# Arsenic-doped crystals: substitution energy and change in volume per atom

The values below are calculated, not measured. They give the substitution energy and change in volume per atom of 7 arsenic-doped crystals, from PET-MAD-S 1.6 runs in UPET.

| crystal | crystal structure | defect | substitution energy (eV) | change in volume (%) |
|---|---|---|---|---|
| Nb3Sn | Pm-3n | As-doped, cell of 32 atoms | −0.843 | −1.269 |
| Si3Ge2SnC2 | Pmm2 | As-doped, +3% biaxial strain in the (001) plane, cell of 32 atoms | −0.249 | 0.223 |
| Pb3SeS2 | P-3m1 | As-doped, cell of 24 atoms | 1.456 | 0.335 |
| CaPbS2 | R-3m | As-doped, cell of 28 atoms | 2.130 | 1.077 |
| SrSi2 | P4_132 | As-doped, cell of 24 atoms | −0.252 | 1.196 |
| MoN | P6_3/mmc | As-doped, cell of 32 atoms | 3.085 | 2.212 |
| Ti3CN2 | C2/m | As-doped, cell of 36 atoms | 4.839 | 3.722 |

The table shows a trend. When the change in volume per atom is larger, the substitution energy is mostly higher too. As-doped Pb3SeS2 and As-doped SrSi2 are a counterexample. With 1.196 % against 0.335 %, As-doped SrSi2 has the larger change in volume per atom. But its substitution energy is lower: −0.252 eV, against 1.456 eV for As-doped Pb3SeS2. As-doped Ti3CN2 has the highest substitution energy in the table, 4.839 eV. As-doped Nb3Sn has the lowest, −0.843 eV.